Set: 13 crystals that contain selenium. Quantities: bulk modulus, Young's modulus and elastic constant C11. Source: PBEsol calculations in VASP.

```
crystal    structure  bulk modulus (GPa)  Young's modulus (GPa)  C11 (GPa)
MgZnCdSe3       P3m1                53.3                   47.7      80.58
HgCdSe2       P6_3mc                51.6                   39.3      72.35
MgGaInSe4        R3m                44.8                   42.7      76.09
Hg5Se2S3       I-4m2                58.2                   40.8      84.55
Zr5Se4          I4/m                83.9                  102.5     119.81
MgZnSe2        P-6m2                56.8                   47.6      85.88
Zn3HgSeS3       P3m1                68.4                   69.1     100.47
Cd4TeSe3       P-43m                49.0                   40.1      60.52
MgCdSe2        I-42d                49.8                   41.0      60.71
MgZn3Se4       P-4m2                60.5                   63.4     101.04
Be4Se3O        P-43m                97.7                  161.2     160.67
Mg3ZnSe4       P-6m2                54.4                   45.0      77.00
ZnSe             R3m                65.9                   74.3     106.62
```

In most cases, where the bulk modulus is higher, the elastic constant C11 is higher. MgCdSe2 goes against this. Its bulk modulus is higher than that of MgGaInSe4 (49.8 GPa against 44.8 GPa). Yet its elastic constant C11 is lower (60.71 GPa against 76.09 GPa). Split the table by whether the crystals contain cadmium. The 4 that do have a mean bulk modulus of 50.9 GPa. The others have 65.6 GPa. Of all entries, Be4Se3O shows the highest bulk modulus, 97.7 GPa. At the other end is MgGaInSe4, with 44.8 GPa.